## Crystals that contain vanadium and their band gap on the k-point mesh and maximum atomic spin moment

The calculations cover 10 crystals that contain vanadium. They were run with r2SCAN in VASP 6.6.1. The table collects the resulting band gap on the k-point mesh and maximum atomic spin moment. Structure relaxation was done separately, with PBE+U. A gap below 0.1 eV counts as zero. The mean atomic mass follows from the formula, not from the calculations.

| crystal | structure | mean atomic mass (u) | gap on the k-point mesh (eV) | max. spin moment of an atom (μB) |
|---|---|---|---|---|
| CsYV2O7 | Pmc2_1 | 39.6 | 2.0 | 0.0 |
| CsVWO6 | Imma | 51.5 | 1.8 | 0.0 |
| VPt3O4F3 | R3 | 68.8 | 1.3 | 0.0 |
| V2S3O9 | P1 | 24.4 | 0.9 | 1.8 |
| Ba3Nb2VO9 | P-3m1 | 52.8 | 0.3 | 2.3 |
| V8Zn3CoO16 | P1 | 32.8 | 0.3 | 2.6 |
| V3Ga2InO9 | P2_1 | 36.7 | 0.1 | 1.9 |
| V5MnO9F3 | Amm2 | 28.4 | 0.1 | 4.3 |
| CaV4Cr3O12 | P-1 | 29.6 | 0.0 | 3.6 |
| VMn3P4O16 | Pm | 24.8 | 0.0 | 4.4 |

A larger band gap on the k-point mesh usually means a smaller maximum atomic spin moment in this table. The link is a tendency, not an exact one. An exception appears with V8Zn3CoO16 and V3Ga2InO9. Of the two, V8Zn3CoO16 has the larger band gap on the k-point mesh: 0.3 eV versus 0.1 eV. Its maximum atomic spin moment, however, is larger: 2.6 μB versus 1.9 μB.